This table gives calculated band gap and effective electron mass for 7 crystals of four elements. The method is r2SCAN+rVV10, and the calculations were done in VASP 6.6.1. The structures were relaxed with a different method, r2SCAN, before these calculations. No calculation lies behind the mean atomic mass. It follows directly from the formula.

```
crystal            band gap (eV)  mean atomic mass (u)  electron mass (mₑ)
K2LiLuCl6 (R-3m)             5.7                 47.28                0.61
Li4SeSO8 (P-1)               5.2                 19.06                1.00
HfSi2GeO8 (Immm)             3.3                 36.27                0.39
Sr2HfPbO6 (I4/m)             2.9                 65.69                0.41
ZrGe3Sn2O9 (Cmmm)            2.0                 46.03                0.67
ZnIn4CdSe8 (C2)              1.4                 90.63                0.14
GeSnTeSe (R3m)               0.5                 99.48                0.26
```

The band gap mostly runs against the mean atomic mass. A higher mean atomic mass usually comes with a smaller band gap. K2LiLuCl6 and HfSi2GeO8 go against this. Although K2LiLuCl6 has the higher mean atomic mass of the two (47.28 u and 36.27 u), its band gap of 5.7 eV is larger than the 3.3 eV of HfSi2GeO8. The 3 crystals that contain germanium have a mean band gap of 1.9 eV. For the others, the mean is 3.8 eV.